Values of basal-plane product of resistivity and mean free path, c-axis Drude plasma energy and density for 6 crystals that contain niobium are given below. They were computed with VASP 6.6.1 using PBEsol.

```
crystal   structure  basal-plane product of resistivity and mean free path (×10⁻¹⁶ Ω m²)  c-axis Drude plasma energy (eV)  density (g/cm³)
TaNbW2         P4mm                                                                  6.7                             7.39             16.1
HfNbC2         R-3m                                                                 10.9                             5.89             10.6
TiNbMoC2        R3m                                                                 14.6                             4.10              7.3
NbMo2CN2      P-6m2                                                                 13.1                             3.85              8.8
Zr2Nb2CN       P4mm                                                                  9.1                             2.41              7.4
Nb2AlN         R-3m                                                                 10.9                             2.15              6.8
```

In most cases, the higher the c-axis Drude plasma energy, the higher the density. The tendency does not hold for TiNbMoC2 compared with NbMo2CN2. Although TiNbMoC2 has the higher c-axis Drude plasma energy (4.10 eV, against 3.85 eV for NbMo2CN2), its density of 7.3 g/cm³ is lower than the 8.8 g/cm³ of NbMo2CN2. Some of these crystals exist only on paper. Calculations of this kind cannot show which of them can be made.